Calculated elastic constant C13 and density for crystals of four elements

The table lists the elastic constant C13 and density of 13 crystals of four elements, all calculated with PET-OMAD-S in UPET.

```json
[
  {"crystal": "NbMoCN", "structure": "P3m1", "C13 (GPa)": 168.7, "density (g/cm³)": 8.5},
  {"crystal": "Ta2NbMoC2", "structure": "P3m1", "C13 (GPa)": 151.5, "density (g/cm³)": 12.0},
  {"crystal": "TiWSeS", "structure": "P3m1", "C13 (GPa)": 129.5, "density (g/cm³)": 9.5},
  {"crystal": "TiTa2NbC4", "structure": "I-4m2", "C13 (GPa)": 119.4, "density (g/cm³)": 10.7},
  {"crystal": "TiNbCN", "structure": "P4/mmm", "C13 (GPa)": 113.2, "density (g/cm³)": 6.8},
  {"crystal": "Li2NbSbO6", "structure": "R-3", "C13 (GPa)": 104.1, "density (g/cm³)": 5.1},
  {"crystal": "ScAl3Ga2N6", "structure": "P3m1", "C13 (GPa)": 103.6, "density (g/cm³)": 4.3},
  {"crystal": "Cu4Ag2AuSn", "structure": "P3m1", "C13 (GPa)": 87.7, "density (g/cm³)": 10.7},
  {"crystal": "GaB2SbAs2", "structure": "P3m1", "C13 (GPa)": 44.2, "density (g/cm³)": 5.6},
  {"crystal": "Be5CdTe3S3", "structure": "P3m1", "C13 (GPa)": 42.3, "density (g/cm³)": 4.5},
  {"crystal": "CaLi2PbO4", "structure": "I-42m", "C13 (GPa)": 40.8, "density (g/cm³)": 5.5},
  {"crystal": "Mg3CdSe2S2", "structure": "P3m1", "C13 (GPa)": 37.7, "density (g/cm³)": 3.4},
  {"crystal": "NaGaSnS4", "structure": "I-4", "C13 (GPa)": 16.5, "density (g/cm³)": 3.1}
]
```

At 168.7 GPa, the elastic constant C13 of NbMoCN is the highest in the table. At the other end stands NaGaSnS4, whose elastic constant C13 of 16.5 GPa is the lowest. The elastic constant C13 and the density largely go together: a higher elastic constant C13 usually comes with a higher density. One exception is TiNbCN, which has a higher elastic constant C13 than Cu4Ag2AuSn (113.2 GPa against 87.7 GPa) but a lower density (6.8 g/cm³ against 10.7 g/cm³). Averaged over the 4 crystals that contain carbon, the elastic constant C13 comes to 138.2 GPa. For the remaining crystals the mean is 67.4 GPa. Calculations like these cannot confirm that every one of these crystals is obtainable, and a number of them exist only on paper.